For 15 crystals that contain zirconium, longitudinal speed of sound, Debye temperature and Poisson's ratio were calculated with SevenNet-l3i5, using SevenNet. The results are tabulated below. Atomic masses were taken from the formulas. They are not calculation output.

```
crystal,mean atomic mass (u),longitudinal speed of sound (km/s),elastic Debye temperature (K),Poisson's ratio
SrZrAg2Te4 (Cmm2),113.1,2.4,139.20,0.27
Zr10AlIn6Sn (P-31m),97.0,4.3,230.64,0.37
Zr5AuSn3 (P6_3/mcm),112.1,4.4,266.74,0.32
ZrTi2Pb3O9 (P-3m1),63.5,5.1,411.67,0.24
ZrTiSn2O6 (R3m),47.3,5.1,330.54,0.36
ZrHfPb2O6 (P4/mmm),78.0,5.4,401.98,0.29
ZrTi2N (Cmmm),50.2,5.6,383.63,0.33
ZrCoP (P-62m),60.4,5.7,331.64,0.39
ZrVC (R3m),51.4,5.9,386.69,0.36
ZrHfTiGeO8 (I-4),43.2,6.3,378.50,0.41
ZrSi (Pnma),59.7,6.4,447.32,0.28
ZrHfNb2VN5 (Imm2),57.7,6.4,439.15,0.37
Sr2ZrRuO6 (P4/mmm),46.4,6.9,512.62,0.30
ZrHfSiGeO8 (I-4m2),41.5,7.3,562.04,0.31
ZrMo3CN3 (P3m1),54.1,7.7,540.89,0.36
```

As a rule, the Debye temperature is higher in crystals whose longitudinal speed of sound is higher. Compare ZrHfTiGeO8 and ZrTi2Pb3O9: longitudinal speed of sound is 6.3 km/s and 5.1 km/s, Debye temperature is 378.50 K and 411.67 K. So ZrHfTiGeO8 has the higher longitudinal speed of sound but the lower Debye temperature. Mean Debye temperature: 275.97 K for the 3 crystals that contain tin, 411.28 K for the rest. Debye temperature ranges from 139.20 K for SrZrAg2Te4 to 562.04 K for ZrHfSiGeO8. Calculations of this kind leave open whether each crystal can be made. Some of them exist only on paper.